# Change in volume per atom, maximum gap near the Fermi level and distance to the site's neighbours: results for tin-doped crystals

This table covers 11 tin-doped crystals. Listed are change in volume per atom, maximum gap near the Fermi level and distance to the site's neighbours, calculated at the PBE level with the unnamed plane-wave code.

| crystal | crystal structure | defect | change in volume (%) | max. gap near the Fermi level (eV) | mean distance to neighbours (Å) |
|---|---|---|---|---|---|
| LaNbO4 | I4_1/a | Sn-doped, cell of 24 atoms | 0.7 | 3.9 | 1.992 |
| Mg2SiO4 | spinel | Sn-doped, cell of 56 atoms | 2.6 | 3.8 | 1.972 |
| Sr3As2O8 | R-3m | Sn-doped, cell of 26 atoms | 3.2 | 3.1 | 1.949 |
| AlGaGeO5 | Pc | Sn-doped, cell of 32 atoms | 4.4 | 2.3 | 2.183 |
| Sc2Si2O7 | C2/m | Sn-doped, cell of 55 atoms | 1.0 | 2.3 | 2.266 |
| VCu3S4 | P-43m | Sn-doped, cell of 32 atoms | 3.2 | 1.1 | 2.421 |
| GaInO3 | P6_3/mmc | Sn-doped, cell of 30 atoms | 3.4 | 0.8 | 2.062 |
| Ti4Bi2O11 | C2/m | Sn-doped, cell of 34 atoms | 0.2 | 0.8 | 2.267 |
| Zn3CdO4 | Pm | Sn-doped, −1.5% biaxial strain in the (001) plane, cell of 32 atoms | 1.1 | 0.6 | 2.107 |
| Ga6AsP5 | Cm | Sn-doped, cell of 36 atoms | 1.3 | 0.5 | 2.603 |
| AlInP2 | P3m1 | Sn-doped, cell of 32 atoms | 1.9 | 0.4 | 2.619 |

No clear link between change in volume per atom and distance to the site's neighbours appears in these data.